Table of net spin moments per atom for a set of crystals of space group R-3m

This table brings together the net spin moments per atom of 15 crystals of space group R-3m. The numbers come from calculations with r2SCAN in VASP. All calculations start from structures relaxed earlier with PBE. One column, the mean atomic mass, is simply worked out from the formula rather than calculated.

```
crystal  mean atomic mass (u)  net moment per atom (μB)
EuPbTe2                   154                       1.8
FePt                      125                       1.7
EuPbS2                    106                       1.8
FePd                       81                       1.7
CrAgSe2                    79                       0.8
CrAuS2                     78                       0.8
EuAgO2                     73                       1.5
Co3Pd                      71                       1.5
Ni4Pd                      68                       0.7
FeNi                       57                       1.7
VSn3S8                     55                       0.1
NiO                        37                       0.0
LaNdH6                     36                       0.4
FeO                        36                       0.0
LiNiO2                     24                       0.2
```

As a rule, though not without exceptions, a crystal with a higher mean atomic mass in this table also has a larger net spin moment per atom. An exception to this trend shows up with CrAgSe2 and FeNi. Although CrAgSe2 has the higher mean atomic mass of the two (79 u against 57 u), its net spin moment per atom is smaller, at 0.8 μB against 1.7 μB. Splitting the table helps here: crystals that contain europium (3 of them) average 1.7 μB in net spin moment per atom, the remaining ones 0.8 μB.